Crystals that contain tin: bulk modulus, density and Grüneisen parameter

We calculate the bulk modulus, density and Grüneisen parameter of 8 crystals that contain tin. We use PET-OMAD-S and run the calculations in UPET. The table below shows the results.

```
crystal     structure  bulk modulus (GPa)  density (g/cm³)  Grüneisen parameter at 300 K
Ti2Sn        P6_3/mmc                 114             6.72                          2.07
Nb6SnSb          Pm-3                 160             9.16                          1.86
ScCuSn   half-Heusler                  82             6.50                          1.62
Mg4SiSn        P4/mmm                  46             2.91                          1.49
BeSnP2          I-42d                  76             4.03                          0.50
Si2GeSn         P-4m2                  66             4.29                          0.48
Si3Sn            P3m1                  71             3.62                          0.39
Si5Sn           I-4m2                  76             3.24                          0.32
```

Si5Sn shows the smallest Grüneisen parameter, 0.32. Ti2Sn shows the largest, 2.07. The table shows a trend. The density is usually higher in crystals whose Grüneisen parameter is larger. Si2GeSn has a Grüneisen parameter of 0.48 and a density of 4.29 g/cm³. Mg4SiSn has a larger Grüneisen parameter, 1.49. Its density, 2.91 g/cm³, is nonetheless lower. This pair goes against the trend.